Listed below are 15 crystals that contain cadmium together with their band gap, formation energy and minimum optical phonon frequency. The values come from WC calculations performed in SIESTA.

| crystal | band gap (eV) | formation energy (eV/atom) | min. optical phonon at Γ (cm⁻¹) |
|---|---|---|---|
| MgCdS2 (R3m) | 1.922 | -1.044 | 62.6 |
| Mg5Cd3Se8 (P222) | 1.794 | -0.978 | 43.6 |
| HfCdN2 (I4_1/amd) | 0.665 | -1.057 | -52.7 |
| Cd2SiO4 (I4/mmm) | 0.571 | -1.727 | 101.2 |
| K4CdBi2 (R-3m) | 0.455 | -0.381 | 15.9 |
| Cd2GePbAs4 (I-4) | 0.000 | 0.021 | 34.6 |
| CdCuS2 (C2/m) | 0.000 | -0.307 | 59.6 |
| Cd2AsCl (R3m) | 0.000 | -0.326 | 22.1 |
| Zn2CdP2 (P-42m) | 0.000 | 0.102 | -86.7 |
| CdHgTeSe (Pmm2) | 0.000 | -0.305 | 21.7 |
| Cd3Te2Se (I4/mmm) | 0.000 | -0.315 | 17.5 |
| Cd2Rh (P4/mmm) | 0.000 | -0.101 | 82.0 |
| Ti2CdPb (Pmmm) | 0.000 | 0.008 | 71.5 |
| SrCd2S3 (Cmmm) | 0.000 | -0.932 | -80.5 |
| Cd2PbS3 (Cmmm) | 0.000 | -0.338 | -108.0 |

The highest formation energy in the table belongs to Zn2CdP2 (0.102 eV/atom), and the lowest to Cd2SiO4 (-1.727 eV/atom). A higher formation energy usually goes with a smaller band gap in this table. The trend does not hold for MgCdS2 and Cd2SiO4. Although the formation energy of MgCdS2 is higher (-1.044 eV/atom compared with -1.727 eV/atom), its band gap of 1.922 eV is larger than the 0.571 eV of Cd2SiO4. Of the crystals in the table, 3 contain lead. Their mean formation energy is -0.103 eV/atom, while that of the rest is -0.614 eV/atom.

Any negative frequency listed in the table above represents an imaginary mode. Its presence means that the structure, as given, is not stable.